Results for crystals that contain tellurium, elastic constant C11, elastic constant C12 and density

The table lists elastic constant C11, elastic constant C12 and density for 11 crystals that contain tellurium, all calculated with SevenNet-0 in SevenNet.

\begin{tabular}{lrrr}
\hline
crystal & C11 (GPa) & C12 (GPa) & density (g/cm³) \\
\hline
KAlTe2 (P3m1) & 27.00 & 14 & 3.36 \\
Na2Ag2TeSe (P4/nmm) & 46.25 & 15 & 5.32 \\
Mg2TeS (P3m1) & 67.28 & 33 & 3.05 \\
Au2HgSiTe4 (I-42m) & 50.52 & 42 & 7.35 \\
ScTe (NiAs type) & 77.74 & 48 & 5.60 \\
Be4Te3O (P-43m) & 83.79 & 53 & 5.16 \\
Lu3Sc5Te (P-62m) & 82.59 & 54 & 6.26 \\
In2TeN (R-3m) & 58.03 & 69 & 7.21 \\
ZnNiTe2 (P-3m1) & 79.95 & 83 & 7.59 \\
Sr2CuTeO6 (Fm-3m) & 126.72 & 100 & 5.94 \\
Al2Pt8Te (P4/mmm) & 208.16 & 145 & 15.74 \\
\hline
\end{tabular}

Of all entries, Al2Pt8Te comes out with the highest density (15.74 g/cm³) and Mg2TeS with the lowest density (3.05 g/cm³). Set side by side, density and elastic constant C12 mostly move in the same direction, a higher density going with a higher elastic constant C12. Compared with Sr2CuTeO6, Au2HgSiTe4 has a higher density, 7.35 g/cm³ against 5.94 g/cm³, and nevertheless a lower elastic constant C12, 42 GPa against 100 GPa.